# Band gap and formation energy of crystals of space group I-42m that contain selenium: calculated values

This table contains 8 crystals of space group I-42m that contain selenium. Their band gap and formation energy were computed in GPAW with r2SCAN. The values of mean atomic mass were obtained from the formula, not from the calculations.

<table>
<tr><th>crystal</th><th>mean atomic mass (u)</th><th>band gap (eV)</th><th>formation energy (eV/atom)</th></tr>
<tr><td>Li2MgGeSe4</td><td>53</td><td>2.2</td><td>−1.046</td></tr>
<tr><td>AlInTl2Se4</td><td>108</td><td>1.0</td><td>−0.773</td></tr>
<tr><td>Zn2GaCuSe4</td><td>72</td><td>1.0</td><td>−0.713</td></tr>
<tr><td>MgCu2GeSe4</td><td>67</td><td>0.5</td><td>−0.585</td></tr>
<tr><td>MgAg2GeSe4</td><td>79</td><td>0.6</td><td>−0.529</td></tr>
<tr><td>CdCu2SnSe4</td><td>84</td><td>0.0</td><td>−0.452</td></tr>
<tr><td>AgAu2PSe4</td><td>106</td><td>0.0</td><td>−0.002</td></tr>
<tr><td>Au3AsSe4</td><td>123</td><td>0.0</td><td>0.077</td></tr>
</table>

The mean band gap is 1.1 eV for the 3 crystals that contain germanium and 0.4 eV for all others. Crystals with a higher formation energy tend to have a smaller band gap. An exception is found in MgAg2GeSe4 and MgCu2GeSe4: the formation energy of MgAg2GeSe4 is higher (−0.529 eV/atom against −0.585 eV/atom), yet its band gap is larger (0.6 eV against 0.5 eV).